Results for crystals that contain scandium: minimum optical phonon frequency, density, effective hole mass and maximum zone-centre phonon frequency without LO shift

For 15 crystals that contain scandium, the table gives the minimum optical phonon frequency, density, effective hole mass and maximum zone-centre phonon frequency without LO shift as calculated with r2SCAN in the unnamed plane-wave code.

| crystal | min. optical phonon at Γ (cm⁻¹) | density (g/cm³) | hole mass (mₑ) | max. phonon at Γ, no LO shift (cm⁻¹) |
|---|---|---|---|---|
| ScTaO4 (P-4m2) | -138.8 | 7.63 | 1.269 | 689.8 |
| ScPb2SbO6 (Fm-3m) | -137.5 | 8.44 | 0.609 | 801.8 |
| ScTaPb2O6 (Amm2) | 45.8 | 8.85 | 0.613 | 749.9 |
| ScInO3 (P6_3/mmc) | 72.2 | 5.39 | 1.401 | 651.6 |
| YSc2In2N5 (R3m) | 80.6 | 6.35 | 0.431 | 620.9 |
| YSc3GaN5 (R3m) | 84.6 | 5.20 | 0.583 | 657.9 |
| Sc5GaN6 (P-3m1) | 91.9 | 4.75 | 0.594 | 681.2 |
| Y2ScInN4 (R-3m) | 95.0 | 6.14 | 0.443 | 597.9 |
| LuScV2O8 (I-4m2) | 96.3 | 5.09 | 5.305 | 940.2 |
| YScInN3 (I4mm) | 114.4 | 6.20 | 0.405 | 593.6 |
| YScN2 (Pmmn) | 120.6 | 5.15 | 0.369 | 590.1 |
| Sc4AlInN6 (C2/m) | 135.3 | 5.06 | 0.519 | 695.4 |
| Sc2Si2O7 (C2/m) | 139.3 | 3.39 | 3.109 | 1160.2 |
| YSc2N3 (Immm) | 144.3 | 4.89 | 0.367 | 556.5 |
| ScPtSb (half-Heusler) | 153.7 | 9.38 | 0.209 | 227.6 |

A higher maximum zone-centre phonon frequency without LO shift is, for the most part, accompanied by a larger effective hole mass. The tendency does not hold for Sc4AlInN6 and ScInO3. Although Sc4AlInN6 has a higher maximum zone-centre phonon frequency without LO shift (695.4 cm⁻¹, compared with 651.6 cm⁻¹), its effective hole mass is smaller: 0.519 mₑ against 1.401 mₑ. ScPb2SbO6 and ScTaO4 form a second exception: ScPb2SbO6 has the higher maximum zone-centre phonon frequency without LO shift (801.8 cm⁻¹ against 689.8 cm⁻¹), yet its effective hole mass is smaller (0.609 mₑ against 1.269 mₑ). The mean effective hole mass is 2.051 mₑ for the 6 crystals that contain oxygen and 0.436 mₑ for the others. The largest effective hole mass in the table belongs to LuScV2O8, the smallest effective hole mass to ScPtSb. Negative entries in the table denote imaginary frequencies. Their presence shows that the structure is not stable in this form.